For 7 crystals of space group C2/c that contain nitrogen, the lattice parameter c, effective electron mass and band gap were computed at the PBE level with VASP 6.6.1. The values are given in the table.

| crystal | c (Å) | electron mass (mₑ) | band gap (eV) |
|---|---|---|---|
| Mg3Al2N4 | 5.4818 | 0.26 | 2.7 |
| Ca3Ga2N4 | 5.6182 | 0.24 | 1.9 |
| ScAlInN3 | 5.4932 | 0.23 | 2.0 |
| Mg3Sc2N4 | 6.4057 | 0.36 | 1.8 |
| ScInN2 | 5.6533 | 0.19 | 1.5 |
| Ca3Al2N4 | 5.5429 | 1.30 | 2.5 |
| Ca3In2N4 | 6.0062 | 0.16 | 0.8 |

The calculations placed Ca3Al2N4 at the top of the range in effective electron mass, with 1.30 mₑ, and Ca3In2N4 at the bottom, with 0.16 mₑ. The effective electron mass tended to rise with the band gap. Against this tendency, the band gap of ScAlInN3 (2.0 eV) exceeded that of Mg3Sc2N4 (1.8 eV), while the effective electron mass of ScAlInN3, at 0.23 mₑ, was smaller than that of Mg3Sc2N4, at 0.36 mₑ. The 3 crystals that contain aluminium had a mean effective electron mass of 0.60 mₑ, compared with 0.24 mₑ for the others. Along the series Ca3Al2N4 1.30 mₑ, Ca3Ga2N4 0.24 mₑ, Ca3In2N4 0.16 mₑ, in which one element was replaced by the next one down its group, the effective electron mass fell at every step.